We list 12 crystals with the rock-salt structure in the table below. Each row shows the lattice parameter a and elastic constant C44 of one crystal. These values were computed with PBEsol in Quantum ESPRESSO.

| crystal | a (Å) | C44 (GPa) |
|---|---|---|
| HfAs | 5.36 | 32.44 |
| RbH | 5.93 | 7.67 |
| AgCl | 5.45 | 4.63 |
| CsH | 6.25 | 5.36 |
| NaBr | 5.93 | 9.30 |
| GeTe | 5.91 | 28.57 |
| PbTe | 6.44 | 14.92 |
| CaO | 4.77 | 77.26 |
| CuO | 4.18 | 49.10 |
| MgO | 4.22 | 144.22 |
| GeS | 5.34 | 36.21 |
| GaP | 5.08 | 18.99 |

Where the lattice parameter a is larger, the elastic constant C44 is usually lower. Compare PbTe with AgCl. The lattice parameter a is larger for PbTe (6.44 Å against 5.45 Å). The elastic constant C44 is higher for PbTe (14.92 GPa against 4.63 GPa). This runs against the tendency.

Compare CuO with MgO. Their lattice parameter a is close, at 4.18 Å and 4.22 Å. Their elastic constant C44 is clearly different, at 49.10 GPa and 144.22 GPa. The elastic constant C44 ranges from 4.63 GPa for AgCl to 144.22 GPa for MgO.